The following table gives formation energy, longitudinal speed of sound and elastic constant C13 for 17 crystals of four elements, as calculated by the unnamed code at the r2SCAN level. The column for mean atomic mass is computed from the formula alone.

| crystal | mean atomic mass (u) | formation energy (eV/atom) | longitudinal speed of sound (km/s) | C13 (GPa) |
|---|---|---|---|---|
| AuPdSnSb (P3m1) | 135.97 | -0.2826 | 3.65 | 70 |
| CdHgTeS (P-4m2) | 118.16 | -0.4182 | 3.15 | 42 |
| BaSrBiCl (P4/mmm) | 117.34 | -1.7570 | 3.20 | 6 |
| Ta2Mo2CN (I-4m2) | 96.64 | -0.4929 | 6.24 | 184 |
| TiTaAlMo (P4mm) | 87.94 | -0.3124 | 5.55 | 117 |
| CaCoNiSn2 (I-4m2) | 79.02 | -0.2585 | 4.09 | 59 |
| HfNiRuSi2 (I-4m2) | 78.88 | -0.7550 | 6.05 | 139 |
| Hf2TiC2N (P3m1) | 73.81 | -1.3904 | 6.96 | 122 |
| ZrHfNb2N4 (P-6m2) | 63.94 | -1.5569 | 7.41 | 151 |
| Al5CuRuW (P4/mmm) | 60.42 | -0.3469 | 6.61 | 100 |
| RbKSn2O3 (R-3m) | 58.57 | -1.5774 | 3.77 | 6 |
| Zr2TiTaN4 (P4/mmm) | 58.41 | -1.6676 | 7.65 | 137 |
| Zr2HfTiN4 (I-4m2) | 58.10 | -1.8944 | 7.63 | 121 |
| La2MnCdO6 (R-3) | 54.12 | -2.7803 | 5.46 | 97 |
| Zr2TiNbN4 (P-6m2) | 47.41 | -1.6881 | 8.18 | 143 |
| Y2Sc5InN8 (P4/mmm) | 39.34 | -1.7812 | 8.50 | 115 |
| Sc2AlInO6 (R3) | 32.77 | -3.1498 | 8.00 | 122 |

The highest longitudinal speed of sound in the table is that of Y2Sc5InN8 (8.50 km/s), the lowest that of CdHgTeS (3.15 km/s). The data show a general tendency for longitudinal speed of sound to fall as mean atomic mass rises. Ta2Mo2CN and RbKSn2O3 do not follow this tendency. The mean atomic mass of Ta2Mo2CN is higher (96.64 u vs. 58.57 u), yet its longitudinal speed of sound is higher than that of RbKSn2O3 (6.24 km/s vs. 3.77 km/s).